## Volume per atom and density for a set of crystals that contain tellurium

The table covers 8 crystals that contain tellurium. Their volume per atom and density were not measured but calculated, using PBE+D3(BJ) as implemented in VASP 6.6.1. No calculation was needed for the mean atomic mass, which followed from the formula.

```
crystal             volume per atom (Å³)  density (g/cm³)  mean atomic mass (u)
ZnBeTeSe (Pmm2)                   22.255             5.24                  70.2
Sb2TeS2 (I4/mmm)                  24.594             5.88                  87.0
Mo2TeSe3 (Pmm2)                   20.884             7.37                  92.7
Sb2TeSeO (R3m)                    23.194             6.67                  93.2
AlInTe3 (P6_3/mmc)                31.057             5.61                 104.9
ZnSnTe2 (P-6m2)                   34.488             5.29                 109.8
CdTe (NiAs type)                  27.681             7.20                 120.0
TaTe2 (P6_3mc)                    25.344             9.53                 145.4
```

A larger volume per atom tended to go with a higher mean atomic mass in this table. AlInTe3 and TaTe2 did not fit this. The volume per atom of AlInTe3 was larger (31.057 Å³ against 25.344 Å³), but its mean atomic mass, 104.9 u, was lower than the 145.4 u of TaTe2.

Of all entries, ZnSnTe2 had the largest volume per atom, at 34.488 Å³, and Mo2TeSe3 the smallest, at 20.884 Å³. The mean volume per atom was 22.111 Å³ for the 3 crystals that contain selenium and 28.633 Å³ for the rest.